Films that contain cadmium compared by ionisation energy, surface energy and minimum direct gap

Using GPAW at the r2SCAN level, the ionisation energy, surface energy and minimum direct gap were obtained for 10 films that contain cadmium. They are listed below.

```
crystal            crystal structure    film  ionisation energy (eV)  surface energy (J/m²)  minimum direct gap (eV)
CdZnS2(11-20)                   P3m1   7.9 Å                     6.4                    0.4                    2.575
CdS(10-10)                  wurtzite  10.7 Å                     6.2                    0.4                    1.832
Cd3Se2S(100)                    Imm2   4.3 Å                     6.1                    0.3                    2.324
CdSe(110)                zinc blende  10.8 Å                     5.9                    0.4                    1.622
ZnCd2SeS2(100)                 I-4m2   6.1 Å                     5.8                    0.5                    1.918
MgCd2Te2Se(010)                   Cm   6.7 Å                     5.8                    0.4                    2.271
ZnCd2TeSe2(11-20)               P3m1   8.8 Å                     5.8                    0.3                    1.838
Cd2TeS(11-20)                    R3m   6.5 Å                     5.7                    0.3                    1.887
Cd3Te2Se(010)                   Imm2   6.7 Å                     5.7                    0.3                    1.867
CdPbSeS(10-10)                P6_3mc   3.6 Å                     5.3                    0.3                    1.997
```

The extremes of minimum direct gap are CdZnS2(11-20) with 2.575 eV and CdSe(110) with 1.622 eV. The ionisation energy does not follow the minimum direct gap in any evident way in these data.